We take 8 point defects in crystals that contain germanium and compare their defect formation energy and maximum gap near the Fermi level, calculated with LDA using SIESTA.

```
crystal    crystal structure                                                                         defect  defect formation energy (eV)  max. gap near the Fermi level (eV)
ZrGe5N8                 R-3m                              Zr-on-Ge antisite (4-fold site), cell of 28 atoms                         -3.14                                 1.5
Si5GeN8                  I-4                              Ge-on-Si antisite (site 2 of 2), cell of 28 atoms                          2.86                                 3.6
Ge2SeS                     –                                      S-on-Se antisite, sheet, cell of 36 atoms                         -0.38                                 1.1
Si2GeN4                   Pm                                      N vacancy (site 4 of 8), cell of 27 atoms                          6.26                                 1.4
Zn4SiGeO8                I-4                                              Zn interstitial, cell of 29 atoms                          2.46                                 1.4
SiGeO4                  Cmmm  Si-on-Ge antisite, −2.25% biaxial strain in the (001) plane, cell of 24 atoms                         -3.68                                 3.2
SiGe5N8                 R-3m                                     N vacancy (next to 4 Ge), cell of 27 atoms                          3.39                                 0.7
Si3GeO8                   C2                                     Si vacancy (site 2 of 2), cell of 23 atoms                         15.97                                 2.7
```

Knowing the defect formation energy here tells you little about the maximum gap near the Fermi level. The highest defect formation energy belongs to the Si vacancy in Si3GeO8, at 15.97 eV, and the lowest defect formation energy to the Si-on-Ge antisite in SiGeO4, at -3.68 eV.

These are neutral defects. The energies assume that atoms are exchanged with the pure elements.